**Calculated surface energy, density of states near the Fermi level and mean nearest-neighbour distance of films that contain strontium**

For each of 8 films that contain strontium, the table gives surface energy, density of states near the Fermi level and mean nearest-neighbour distance. Values are results of PBEsol calculations carried out with GPAW.

```
crystal        crystal structure    film  surface energy (J/m²)  DOS within 0.2 eV of the Fermi level (states/eV per atom)  mean nearest-neighbour distance (Å)
Ba4Sr(100)                  I4/m   5.4 Å                   0.39                                                      1.883                               4.2709
Ba3Sr(110)                 Fm-3m  10.3 Å                   0.37                                                      1.342                               4.1276
SrLa(11-20)              WC type  15.4 Å                   0.57                                                      1.798                               3.5281
SrBi3(111)            Cu3Au type   8.6 Å                   0.45                                                      0.615                               3.4443
SrHf5(110)                  P2/m  11.1 Å                   1.26                                                      1.294                               2.9345
SrAl2Ga2(010)               Imm2   4.5 Å                   0.90                                                      0.601                               2.7665
BaSrSi4(100)               I-4m2   9.0 Å                   0.84                                                      0.391                               2.6172
SrSi2(110)              I4_1/amd  14.0 Å                   0.79                                                      0.337                               2.5964
```

There is a tendency for the density of states near the Fermi level to be higher in crystals whose mean nearest-neighbour distance is larger, with some exceptions. The tendency does not hold for Ba3Sr(110) compared with SrLa(11-20). With a larger mean nearest-neighbour distance (4.1276 Å, against 3.5281 Å for SrLa(11-20)), Ba3Sr(110) has a lower density of states near the Fermi level, 1.342 states/eV per atom against 1.798 states/eV per atom. The highest density of states near the Fermi level in the table belongs to Ba4Sr(100) (1.883 states/eV per atom), the lowest to SrSi2(110) (0.337 states/eV per atom).